# Notes on silicon vacancies: gap between filled and empty levels and maximum atomic spin moment

The table below covers 13 silicon vacancies. Its columns give the gap between filled and empty levels and maximum atomic spin moment. None of these values was measured. They come from PBE calculations in GPAW. The crystal structures were relaxed beforehand with a different method, PBEsol.

```
crystal	crystal structure	defect	gap between filled and empty levels (eV)	max. spin moment of an atom (μB)
SiGeO4	P2_1	Si vacancy, cell of 23 atoms	1.100	0.587
HfSi2GeO8	I-4	Si vacancy (site 1 of 2), cell of 23 atoms	0.586	0.420
ZrHfSi2O8	I-4	Si vacancy (site 2 of 2), cell of 23 atoms	0.472	0.431
SiO2	P3_221	Si vacancy, cell of 26 atoms	0.236	0.608
Si2N2O	Cmc2_1	Si vacancy, cell of 29 atoms	0.231	0.353
Si2CN4	Aea2	Si vacancy, cell of 27 atoms	0.103	0.300
Ge2SiN4	Cc	Si vacancy, cell of 27 atoms	0.049	0.257
Si3Ge3N8	C2	Si vacancy (site 1 of 2), cell of 27 atoms	0.020	0.263
Si2GeN4	P2_1/m	Si vacancy (site 2 of 2), cell of 27 atoms	0.000	0.349
Si9Ge	R3m	Si vacancy (site 9 of 9), cell of 29 atoms	0.000	0.000
HfSiC2	P3m1	Si vacancy (site 2 of 3), cell of 35 atoms	0.000	0.001
Si3Bi4O12	I-43d	Si vacancy, cell of 37 atoms	0.000	0.414
Si3N4	I-43d	Si vacancy, cell of 27 atoms	0.000	0.233
```

The maximum atomic spin moment spans a range from 0.000 μB for the Si vacancy in Si9Ge to 0.608 μB for the Si vacancy in SiO2. Compare the gap between filled and empty levels with the maximum atomic spin moment. On the whole, a larger gap between filled and empty levels comes with a larger maximum atomic spin moment. The tendency does not always hold. For the Si vacancy in Ge2SiN4 the gap between filled and empty levels is 0.049 eV, for the Si vacancy in Si3Bi4O12 it is 0.000 eV. The maximum atomic spin moment of the Si vacancy in Ge2SiN4 is 0.257 μB, which is smaller than the 0.414 μB of the Si vacancy in Si3Bi4O12.